## Mean nearest-neighbour distance, maximum zone-centre phonon frequency without LO shift and minimum optical phonon frequency of crystals that contain platinum: calculated values

This table contains 9 crystals that contain platinum. Their mean nearest-neighbour distance, maximum zone-centre phonon frequency without LO shift and minimum optical phonon frequency were computed in UPET with PET-OMat-S.

| crystal | structure | mean nearest-neighbour distance (Å) | max. phonon at Γ, no LO shift (cm⁻¹) | min. optical phonon at Γ (cm⁻¹) |
|---|---|---|---|---|
| TiAl8Pt3 | C222 | 2.6395 | 391.1 | -47.0 |
| TiAl2Pt | Pmc2_1 | 2.7012 | 353.0 | 16.1 |
| ScInPt2 | Heusler | 2.8584 | 203.9 | 53.1 |
| Cu7Ag2Pt3 | P-4m2 | 2.6394 | 218.2 | 57.6 |
| Mn2PtIr | C2/m | 2.5789 | 270.9 | 66.9 |
| Cu2PtRh | P4/mmm | 2.5845 | 220.7 | 113.0 |
| AlCo2Pt | Pmmm | 2.4990 | 310.7 | 119.6 |
| CuAgPt | half-Heusler | 2.5516 | 214.5 | 130.1 |
| PtO2 | Pnnm | 2.0265 | 660.1 | 170.8 |

Where the mean nearest-neighbour distance is larger, the minimum optical phonon frequency is mostly lower. One exception is given by ScInPt2, whose mean nearest-neighbour distance (2.8584 Å) is larger than that of TiAl8Pt3 (2.6395 Å) while its minimum optical phonon frequency (53.1 cm⁻¹) is higher than that of TiAl8Pt3 (-47.0 cm⁻¹). The mean nearest-neighbour distance is nearly the same for TiAl8Pt3 (2.6395 Å) and Cu7Ag2Pt3 (2.6394 Å), but the minimum optical phonon frequency differs clearly: -47.0 cm⁻¹ against 57.6 cm⁻¹. Of all entries, PtO2 has the highest minimum optical phonon frequency, at 170.8 cm⁻¹, while TiAl8Pt3 has the lowest, at -47.0 cm⁻¹. A negative entry in the phonon frequency table is to be read as an imaginary frequency, and its presence shows that the structure is unstable in this form.